### Calculated density of states near the Fermi level and density for crystals of two elements

This table covers 12 crystals of two elements. Their density of states near the Fermi level and density come from r2SCAN calculations run in the unnamed plane-wave code. Unlike the other columns, the mean atomic mass follows directly from the formula.

| crystal | structure | DOS within 0.2 eV of the Fermi level (states/eV per atom) | mean atomic mass (u) | density (g/cm³) |
|---|---|---|---|---|
| Li2Al | Cmcm | 0.2 | 13.62 | 1.367 |
| Si7Pb3 | R3m | 0.1 | 81.82 | 5.315 |
| SrIn2 | P6_3/mmc | 0.1 | 105.75 | 5.895 |
| Ti5Cu3 | P4/mmm | 0.8 | 53.75 | 5.970 |
| ZrO | P-62m | 0.0 | 53.61 | 6.918 |
| RhRu | P-3m1 | 1.0 | 101.99 | 12.428 |
| RhPb | NiAs type | 0.4 | 155.06 | 12.494 |
| Ta2Ni3 | P4/nmm | 0.4 | 107.60 | 13.289 |
| V3W5 | Im-3m | 0.6 | 134.00 | 15.012 |
| AuRu | WC type | 1.5 | 149.02 | 15.983 |
| FePt3 | Cu3Au type | 0.8 | 160.27 | 18.072 |
| Ta2W3 | Fmmm | 0.6 | 182.68 | 18.282 |

- The density ranges from 1.367 g/cm³ for Li2Al to 18.282 g/cm³ for Ta2W3.
- Where the mean atomic mass is higher, the density is usually higher too.
- The tendency fails for Si7Pb3 and ZrO. Although Si7Pb3 has the higher mean atomic mass, 81.82 u against 53.61 u, its density of 5.315 g/cm³ is lower than the 6.918 g/cm³ of ZrO.
- Volume per atom explains why Si7Pb3 is less dense than ZrO. It is 25.6 Å³ for Si7Pb3 and 12.9 Å³ for ZrO. With density defined as mean atomic mass over volume per atom, this outweighs the heavier atoms of Si7Pb3.
- With almost equal mean atomic masses of 105.75 u and 107.60 u, the crystals SrIn2 and Ta2Ni3 still differ in density, at 5.895 g/cm³ and 13.289 g/cm³.